**Electron affinity, ionisation energy and minimum direct gap for a set of films with (11-20) faces**

Consider 16 films with (11-20) faces. For each of them, electron affinity, ionisation energy and minimum direct gap were calculated with r2SCAN, using GPAW 26.7.0, and the results are collected in the table. Structural relaxation was not part of these runs: it had been done before with PBE.

\begin{tabular}{lrrrrr}
\hline
crystal & crystal structure & film & electron affinity (eV) & ionisation energy (eV) & minimum direct gap (eV) \\
\hline
LiBC(11-20) & P6\_3/mmc & 4.1 Å & 3.4 & 3.873 & 0.74 \\
GeTe(11-20) & R3m & 12.7 Å & 4.1 & 4.930 & 0.86 \\
AlGaAsN(11-20) & P3m1 & 5.4 Å & 4.6 & 5.341 & 1.08 \\
SiGe3(11-20) & P3m1 & 12.0 Å, H-capped & 3.5 & 4.594 & 1.27 \\
Li3P(11-20) & P6\_3/mmc & 10.6 Å & 3.0 & 4.311 & 1.30 \\
Ge(11-20) & R-3 & 7.5 Å, H-capped & 3.6 & 4.844 & 1.38 \\
GaAs(11-20) & wurtzite & 10.1 Å & 3.9 & 5.390 & 1.49 \\
ScH2Cl(11-20) & P6/mmm & 7.1 Å & 4.1 & 5.627 & 1.51 \\
AlInAsP(11-20) & R3m & 12.4 Å & 4.0 & 5.358 & 1.56 \\
LiGaAsI(11-20) & R3m & 8.3 Å & 3.6 & 5.297 & 1.65 \\
GaInP2(11-20) & P3m1 & 8.1 Å & 3.7 & 5.673 & 2.04 \\
GaAlAs2(11-20) & R3m & 4.1 Å & 3.7 & 5.716 & 2.21 \\
GaAlP2(11-20) & P3m1 & 7.8 Å & 3.9 & 5.982 & 2.24 \\
SiGe(11-20) & wurtzite & 5.9 Å, H-capped & 2.8 & 5.275 & 2.83 \\
MgCdTe2(11-20) & P3m1 & 4.6 Å & 3.1 & 6.072 & 2.98 \\
Zn2SeS(11-20) & P3m1 & 3.9 Å & 3.1 & 6.434 & 3.37 \\
\hline
\end{tabular}

If the rows are compared pairwise, the one with the larger minimum direct gap usually also has the higher ionisation energy. Compare SiGe(11-20) with ScH2Cl(11-20). With 2.83 eV against 1.51 eV, SiGe(11-20) has the larger minimum direct gap, and still its ionisation energy is lower: 5.275 eV against 5.627 eV. At the top of the range stands Zn2SeS(11-20), with a minimum direct gap of 3.37 eV. At the bottom stands LiBC(11-20), with 0.74 eV. The 3 crystals that contain lithium have a mean minimum direct gap of 1.23 eV. The others average 1.91 eV.